This table gives the mean nearest-neighbour distance and density of 11 crystals with the rock-salt structure as calculated with AM05 in VASP 6.6.1. The mean atomic mass in the table is not a calculated result but follows directly from the formula.

| crystal | mean atomic mass (u) | mean nearest-neighbour distance (Å) | density (g/cm³) |
|---|---|---|---|
| MnN | 34.47 | 2.0219 | 6.93 |
| MgO | 20.15 | 2.1078 | 3.57 |
| TiC | 29.94 | 2.1460 | 5.03 |
| LaO | 77.45 | 2.5476 | 7.78 |
| AlSe | 52.98 | 2.7003 | 4.47 |
| YS | 60.48 | 2.7304 | 4.93 |
| ZnTe | 96.49 | 2.8323 | 7.05 |
| GaSb | 95.74 | 2.8460 | 6.90 |
| InSe | 96.90 | 2.9149 | 6.50 |
| PbSe | 143.09 | 3.0636 | 8.26 |
| BaS | 84.70 | 3.1973 | 4.30 |

The mean nearest-neighbour distance spans from 2.0219 Å for MnN to 3.1973 Å for BaS. The mean atomic mass and the mean nearest-neighbour distance move mostly in the same direction: a higher mean atomic mass usually goes with a larger mean nearest-neighbour distance. ZnTe and BaS go against this tendency: ZnTe has the higher mean atomic mass (96.49 u against 84.70 u), yet its mean nearest-neighbour distance is smaller, 2.8323 Å against 3.1973 Å.